**Computed effective electron mass, in-plane Young's modulus and effective hole mass of single layers that contain tellurium**

The table lists effective electron mass, in-plane Young's modulus and effective hole mass for 15 single layers that contain tellurium, all calculated with PBEsol in GPAW.

```
crystal    electron mass (mₑ)  in-plane Young's modulus (N/m)  hole mass (mₑ)
BiTeI                   0.173                            26.1             0.7
YTeI                    0.616                            29.3             0.5
In2TeSe                 0.168                            46.7             0.2
PbTe                    0.120                            47.8             0.4
Bi2Te3                  0.087                            52.3             0.3
InSbTeSe2               0.250                            55.8             0.3
BiSbTeSe2               0.101                            58.0             0.6
Al2TeSe                 0.433                            62.4             0.2
Ga2TeSe                 0.153                            63.3             0.2
Ga2TeS                  0.218                            66.3             0.2
Sc2Te3                  0.450                            66.4             0.2
ScSbTeSe2               0.156                            66.4             0.4
SnBi2Te4                0.096                            72.0             0.2
W2MoTe6                 0.440                            93.7             0.5
Mo2Te2SeS               0.765                           104.2             1.8
```

Sorting by in-plane Young's modulus gave no clear order in effective electron mass. The in-plane Young's modulus ranged from 26.1 N/m for BiTeI to 104.2 N/m for Mo2Te2SeS. With an in-plane Young's modulus of 62.4 N/m, Al2TeSe was close to Ga2TeSe at 63.3 N/m. In effective electron mass, however, the two stood apart, at 0.433 mₑ and 0.153 mₑ.